Density and minimum direct gap computed for a set of crystals that contain germanium

Below are the calculated density and minimum direct gap of 10 crystals that contain germanium. The calculations used r2SCAN as implemented in the unnamed code.

```
crystal                    density (g/cm³)  minimum direct gap (eV)
Hf3GeO8 (Cmmm)                        9.82                    1.894
Si2GeSn3N8 (Cm)                       6.45                    1.604
SrGeO3 (cubic perovskite)             6.29                    1.710
Sc2GeTe4 (I-4m2)                      5.47                    0.513
HfSi3Ge2N8 (Cc)                       5.11                    3.545
Si3Ge2SnN8 (Cc)                       4.55                    3.350
ZrSi3Ge2N8 (Cc)                       4.23                    3.463
GeO2 (P4_12_12)                       3.93                    4.198
SiGe (P6_3mc)                         3.93                    0.991
Si3Ge (R3m)                           3.14                    1.451
```

Of all the entries, Hf3GeO8 reaches the highest density and Si3Ge the lowest, with 9.82 g/cm³ and 3.14 g/cm³ respectively. Within this set, there is no evident tendency linking minimum direct gap with density. The mean density is 6.68 g/cm³ for the 3 crystals that contain oxygen and 4.70 g/cm³ for all other entries.